## Defect formation energy and maximum shift of a host atom in a set of copper vacancies

We calculated the defect formation energy and maximum shift of a host atom of 6 copper vacancies with r2SCAN+D3(BJ), using the unnamed code. The table shows the results.

\begin{tabular}{lrrrr}
\hline
crystal & crystal structure & defect & defect formation energy (eV) & max. shift of a host atom (Å) \\
\hline
LaCu7O12 & Im-3 & Cu vacancy (6-fold site), cell of 39 atoms & 4.1 & 0.179 \\
ThCu2Si2 & I4/mmm & Cu vacancy, cell of 24 atoms & 1.0 & 0.062 \\
Ga4InCu3O8 & Pmm2 & Cu vacancy (site 2 of 3), cell of 31 atoms & 0.6 & 0.533 \\
In4CuAg & I422 & Cu vacancy, cell of 23 atoms & 0.3 & 0.126 \\
CuTe & Pmmn & Cu vacancy, cell of 31 atoms & 0.2 & 0.201 \\
Cu2O & Pn-3m & Cu vacancy, cell of 23 atoms & 0.0 & 0.176 \\
\hline
\end{tabular}

Among these crystals, the maximum shift of a host atom is largest for the Cu vacancy in Ga4InCu3O8 (0.533 Å) and smallest for the Cu vacancy in ThCu2Si2 (0.062 Å). Comparing the maximum shift of a host atom with the defect formation energy across the table reveals no clear pattern. A similar maximum shift of a host atom does not mean a similar defect formation energy here: the Cu vacancy in LaCu7O12 and the Cu vacancy in Cu2O have 0.179 Å and 0.176 Å, but 4.1 eV and 0.0 eV.

Each defect is neutral, and its energy is calculated for atoms exchanged with the pure elements.